The table below lists the elastic constant C44 and transverse speed of sound of 14 crystals that contain indium, calculated with MACE-MPA-0 in MACE 0.3.16.

```
crystal     structure  C44 (GPa)  transverse speed of sound (km/s)
In4CdAs4Te        R3m       14.5                              1.83
InAlSb2         P-4m2       27.5                              2.04
Ga3In5Ni4       P-43m       25.8                              1.94
Sc5InN6         P-3m1      115.8                              5.16
AlGa3In4N8        P-4       90.8                              3.20
In2CdSe4          I-4       19.7                              1.62
ScInO3            R32       68.1                              3.54
Li3InB          Pm-3m        7.9                              2.34
AlInCoRu         P4mm       88.3                              2.87
In5SbAs4          R3m       16.1                              1.87
In2CuGeO6       P-6m2       71.2                              2.41
V2InN        P6_3/mmc       33.6                              2.63
InSe        rock salt       11.7                              1.63
Ti2In        P6_3/mmc       51.8                              3.03
```

A higher transverse speed of sound generally goes together with a higher elastic constant C44 in this table. Li3InB and In2CdSe4 run against this tendency. Li3InB has the higher transverse speed of sound of the two (2.34 km/s against 1.62 km/s), yet its elastic constant C44 is lower (7.9 GPa against 19.7 GPa).

Of the crystals in the table, Sc5InN6 has the highest transverse speed of sound (5.16 km/s) and In2CdSe4 the lowest (1.62 km/s). For the 3 entries that contain nitrogen, the transverse speed of sound averages 3.66 km/s. The remaining entries average 2.28 km/s.